This brief covers 16 crystals that contain cobalt. For each, it gives density, longitudinal speed of sound and elastic constant C13. The values come from SevenNet-l3i5 calculations run in SevenNet.

| crystal | structure | density (g/cm³) | longitudinal speed of sound (km/s) | C13 (GPa) |
|---|---|---|---|---|
| Al6Co | I4/mmm | 3.45 | 6.4 | 76 |
| TiCo2RuSi8 | P4/mmm | 4.74 | 6.3 | 126 |
| VCo2MoSi2 | P-4m2 | 6.43 | 6.3 | 160 |
| Nb3Co3Si2Ge | P-6 | 7.78 | 6.3 | 188 |
| Al7Co4Ni3 | P3m1 | 5.50 | 6.0 | 112 |
| CoRuSi4 | R-3m | 5.42 | 5.8 | 149 |
| Co2RhRu | P3m1 | 10.48 | 5.8 | 183 |
| Co2Ni2Pd | R-3m | 9.61 | 5.6 | 109 |
| NbCo2Rh | P4/mmm | 9.90 | 5.3 | 175 |
| CoRh | WC type | 10.70 | 5.1 | 123 |
| Co12PdIr3 | P-6m2 | 11.86 | 5.1 | 119 |
| Co3Cu5 | P-6m2 | 8.28 | 5.1 | 88 |
| TaCo2Ir | P4/mmm | 15.38 | 4.6 | 192 |
| Co4NiGe10 | I4/mmm | 7.61 | 4.4 | 105 |
| CoNi2Pt12 | I4/m | 18.78 | 4.3 | 236 |
| Fe3Co2Ni | P-3m1 | 8.66 | 4.2 | −10 |

Sorting by density roughly reverses the order by longitudinal speed of sound. The crystals with a higher density mostly show a lower longitudinal speed of sound. Co2RhRu goes against this trend. Its density is higher than that of Co4NiGe10, 10.48 g/cm³ against 7.61 g/cm³. Yet its longitudinal speed of sound is higher, 5.8 km/s against 4.4 km/s.